Computed maximum shift of a host atom and outward shift of the neighbours for a set of indium vacancies

Each row of the table corresponds to one of 15 indium vacancies and gives its maximum shift of a host atom and outward shift of the neighbours. The values were calculated with PBEsol using VASP.

```
crystal	crystal structure	defect	max. shift of a host atom (Å)	mean outward shift of neighbours (Å)
In2AsP	Pmm2	In vacancy (site 6 of 6), cell of 23 atoms	0.6	-0.590
In4SbAs2P	Pm	In vacancy (next to 3 As and 1 Sb), cell of 31 atoms	2.3	-0.637
AlIn2N3	P3m1	In vacancy (site 2 of 4), cell of 35 atoms	0.3	0.145
In3Sb2P	Imm2	In vacancy (next to 2 P and 2 Sb), cell of 29 atoms	0.6	-0.351
In2SbAs	P3m1	In vacancy (next to 1 As and 3 Sb), cell of 35 atoms	0.6	-0.521
In3SbAsP	Cm	In vacancy (next to 2 As, 1 P and 1 Sb), cell of 35 atoms	0.6	-0.406
In2Ni	antifluorite	In vacancy, cell of 23 atoms	0.1	0.070
Ga4In2As5P	Pmm2	In vacancy (next to 2 As and 2 P), cell of 23 atoms	0.3	-0.267
In5As4P	R3m	In vacancy (site 2 of 5), cell of 29 atoms	0.4	-0.379
In5Sb2P3	Cm	In vacancy (site 4 of 5), cell of 29 atoms	1.4	-0.483
Al2InN3	P3m1	In vacancy (site 2 of 2), cell of 35 atoms	0.2	0.031
GaIn7N8	P3m1	In vacancy (site 1 of 7), cell of 47 atoms	0.2	0.181
Na3In	I4/mmm	In vacancy, cell of 31 atoms	0.1	0.064
InFeO3	P6_3/mmc	In vacancy, cell of 29 atoms	0.2	0.215
Ga2InN3	I-4m2	In vacancy, cell of 29 atoms	0.1	0.084
```

In general, the outward shift of the neighbours runs against the maximum shift of a host atom: where the maximum shift of a host atom is larger, the outward shift of the neighbours is usually smaller. An example that runs the other way is the In vacancy in AlIn2N3, whose maximum shift of a host atom of 0.3 Å is larger than the 0.1 Å of the In vacancy in Na3In, while its outward shift of the neighbours, 0.145 Å, is larger than the 0.064 Å found for the In vacancy in Na3In. Averaged over the 7 crystals that contain phosphorus, the outward shift of the neighbours is -0.445 Å. For the remaining crystals the mean is 0.034 Å.